The electron affinity, band gap and ionisation energy of 9 films that contain arsenic were calculated with optB86b-vdW by means of VASP 6.6.1. The values are reported in the table below. Prior to these calculations, the structures had been relaxed with PBEsol.

```
crystal               crystal structure                     film  electron affinity (eV)  band gap (eV)  ionisation energy (eV)
LiAsSe2(110)                       C2/m                   16.3 Å                    4.87           0.27                     5.1
GaInAsN(11-20)                     P3m1                    7.5 Å                    4.64           0.55                     5.2
Ga2AsN(11-20)                      P3m1                    7.1 Å                    4.50           0.59                     5.1
AlTlAsP(11-20)                     P3m1                   10.3 Å                    4.44           0.63                     5.1
AlInAs2(11-20)                      R3m                   12.5 Å                    4.20           1.03                     5.2
Al6SbAsP4(100)                        –   8 Å, Sb at the surface                    4.43           1.19                     5.6
Al3AsP2(100)                          –   8 Å, As at the surface                    4.48           1.31                     5.8
Al6AsP4N(100)                         –    8 Å, N at the surface                    4.08           1.33                     5.4
Zn7Al7As2P5S7(11-20)                  –  13 Å, As at the surface                    4.12           1.77                     5.9
```

At one end of the range lies Zn7Al7As2P5S7(11-20), with a band gap of 1.77 eV, and at the other end lies LiAsSe2(110), with a band gap of 0.27 eV. In general, a larger band gap is accompanied by a smaller electron affinity, although the relation is not strict. An exception is provided by Al3AsP2(100) and AlInAs2(11-20). The band gap is larger for Al3AsP2(100), at 1.31 eV compared with 1.03 eV, yet the electron affinity of Al3AsP2(100) is larger, at 4.48 eV compared with 4.20 eV.